Using GPAW 26.7.0 and PBE+U, the minimum direct gaps were calculated for 16 crystals of three elements, as listed in the table below. The structures used here come from an earlier relaxation with PBEsol. The column for the mean atomic mass is taken from the formula rather than from the calculations.

```
crystal	structure	minimum direct gap (eV)	mean atomic mass (u)
VPO5	C2/m	2.29	23.13
VPO5	P4/nmm	2.04	23.13
Li8PbO6	R-3	2.77	23.91
MgSeO4	Cmcm	3.30	27.88
MgMoO4	Cmcm	3.91	30.71
YVO4	I4_1/amd	3.12	33.97
CoAsO3	P4mm	0.73	36.37
CdNiO4	Imma	0.40	39.18
MoTeO6	P4mm	1.38	39.94
MgWO4	Cmcm	4.66	45.36
WMoO6	P4mm	0.20	46.97
LuVO4	I4_1/a	2.90	48.32
Ta2ZnO6	P4_2/mnm	2.92	58.14
CaCd5O6	P-62m	0.68	58.18
CoBiO3	P4mm	1.37	63.18
HfWO5	Pmc2_1	2.39	63.19
```

Looking at the minimum direct gap, WMoO6 is at the low end of the table with 0.20 eV and MgWO4 at the high end with 4.66 eV. The minimum direct gap does not follow the mean atomic mass in any clear way here. Splitting the table helps here: 3 crystals contain magnesium, with a mean minimum direct gap of 3.96 eV, against 1.78 eV for the others.